## Calculated surface energy, density of states near the Fermi level and work function: films that contain silicon

Here 9 films that contain silicon are listed with surface energy, density of states near the Fermi level and work function. These values were calculated in Quantum ESPRESSO 7.5 with PBEsol.

```
crystal          crystal structure    film  surface energy (J/m²)  DOS within 0.2 eV of the Fermi level (states/eV per atom)  work function (eV)
LaNi2SiGe(110)                I4mm   4.1 Å                  1.509                                                        0.8                 3.9
TiSi(010)                     Cmmm  12.3 Å                  1.391                                                        0.7                 3.6
TiNbSi2Ge2(110)               F222   8.5 Å                  2.312                                                        0.6                 4.2
CoNiSiGe(001)               P2_1/m   5.8 Å                  1.926                                                        0.6                 4.5
TiTa2Si6(001)                 C222  19.7 Å                  2.661                                                        0.5                 4.2
Ni2RuSi6(10-10)              P-3m1   6.7 Å                  1.631                                                        0.4                 4.8
Si2Ge2SnC(100)                Imm2   5.4 Å                  0.759                                                        0.3                 4.7
Si4Ge2SnC3(100)              I-4m2   5.2 Å                  1.197                                                        0.3                 4.9
Si4GeC(11-20)                 P3m1   5.4 Å                  0.810                                                        0.2                 4.6
```

Of the crystals in the table, LaNi2SiGe(110) has the highest density of states near the Fermi level, at 0.8 states/eV per atom. The lowest density of states near the Fermi level belongs to Si4GeC(11-20), at 0.2 states/eV per atom. The work function and the density of states near the Fermi level tend to move in opposite directions in this table. Compare Ni2RuSi6(10-10) with Si4GeC(11-20). The work function of Ni2RuSi6(10-10) is larger: 4.8 eV against 4.6 eV. The density of states near the Fermi level of Ni2RuSi6(10-10) is higher: 0.4 states/eV per atom against 0.2 states/eV per atom. The 3 crystals that contain carbon have a mean density of states near the Fermi level of 0.3 states/eV per atom. For the others the mean is 0.6 states/eV per atom.